**Calculated maximum gap near the Fermi level, distance to the site's neighbours, maximum atomic spin moment and change in volume per atom of point defects in crystals that contain strontium**

Using Quantum ESPRESSO 7.5 with PBEsol, the maximum gap near the Fermi level, distance to the site's neighbours, maximum atomic spin moment and change in volume per atom were calculated for each of 9 point defects in crystals that contain strontium, and the table records the results.

\begin{tabular}{lrrrrrr}
\hline
crystal & crystal structure & defect & max. gap near the Fermi level (eV) & mean distance to neighbours (Å) & max. spin moment of an atom (μB) & change in volume (\%) \\
\hline
BaSrTi2O6 & Amm2 & 8.33\% N & 1.187 & 1.955 & 0.5 & 0.73 \\
SrLaGaO4 & I4mm & Zn-doped, cell of 35 atoms & 2.729 & 2.029 & 0.1 & 0.28 \\
Sr2ZrTiO6 & I4/m & 4.17\% N & 2.093 & 2.039 & 0.4 & 0.54 \\
Sr3ZrTi2O9 & P-3m1 & Bi-doped, cell of 45 atoms & 1.209 & 2.170 & 0.1 & 3.45 \\
SrF2 & fluorite & In-doped, cell of 24 atoms & 3.656 & 2.459 & 0.3 & -0.72 \\
Sr2In2O5 & Ima2 & 5\% P & 0.228 & 2.488 & 0.3 & 2.89 \\
SrCa3F8 & Pm-3m & 12.5\% O & 5.069 & 2.620 & 0.8 & 0.88 \\
SrTiO3 & I4/mcm & 16.7\% Br & 3.173 & 2.722 & 0.3 & 35.01 \\
SrCl2 & fluorite & 25\% Se & 3.259 & 3.110 & 0.6 & 4.18 \\
\hline
\end{tabular}

The largest distance to the site's neighbours in the table belonged to SrCl2 with 25% Se, at 3.110 Å, while BaSrTi2O6 with 8.33% N had the smallest distance to the site's neighbours, at 1.955 Å. The table showed a tendency for the distance to the site's neighbours to be larger in crystals whose change in volume per atom was larger. One exception was BaSrTi2O6 with 8.33% N. Its change in volume per atom of 0.73 % was larger than the -0.72 % of In-doped SrF2, but its distance to the site's neighbours of 1.955 Å was smaller than the 2.459 Å of In-doped SrF2. The comparison of Bi-doped Sr3ZrTi2O9 and SrCa3F8 with 12.5% O gave a further exception. For Bi-doped Sr3ZrTi2O9 the change in volume per atom came out larger, at 3.45 % against 0.88 %, and the distance to the site's neighbours came out smaller, at 2.170 Å against 2.620 Å.